### A comparison of mean nearest-neighbour distance, density, band gap and effective electron mass in crystals that contain oxygen

In the following table, 9 crystals that contain oxygen are compared by their mean nearest-neighbour distance, density, band gap and effective electron mass. These values come from calculations with PBE in GPAW 26.7.0.

```
crystal       structure  mean nearest-neighbour distance (Å)  density (g/cm³)  band gap (eV)  electron mass (mₑ)
MgZn6CdO8            Cm                                 2.01            5.320          0.785                 0.2
Ba2SrHfTi2O9       Cmmm                                 2.16            6.412          2.107                 0.7
Ba2SeO             P3m1                                 2.73            4.173          1.948                 0.4
Ba3HfTi2O9        P-3m1                                 2.18            6.721          2.116                 0.7
ZrO2           fluorite                                 2.21            6.163          3.337                 0.8
ZnSiO3              R32                                 1.86            5.096          2.990                 0.3
TiSiSnO6             P1                                 1.74            3.147          3.461                 1.3
MgZn2Cd3O6           Cm                                 2.06            5.671          0.368                 0.1
PbZrO3             Amm2                                 2.10            7.720          2.664                 0.4
```

- Crystals with a larger effective electron mass mostly have a larger band gap as well, although this is a tendency and not a strict rule.
- Ba2SrHfTi2O9 and ZnSiO3 go against this tendency. Ba2SrHfTi2O9 has the larger effective electron mass of the two (0.7 mₑ against 0.3 mₑ), but its band gap (2.107 eV) is smaller than that of ZnSiO3 (2.990 eV).
- The mean band gap is 1.381 eV for the 3 crystals that contain zinc and 2.606 eV for the others.
- The band gap ranges from 0.368 eV for MgZn2Cd3O6 up to 3.461 eV for TiSiSnO6.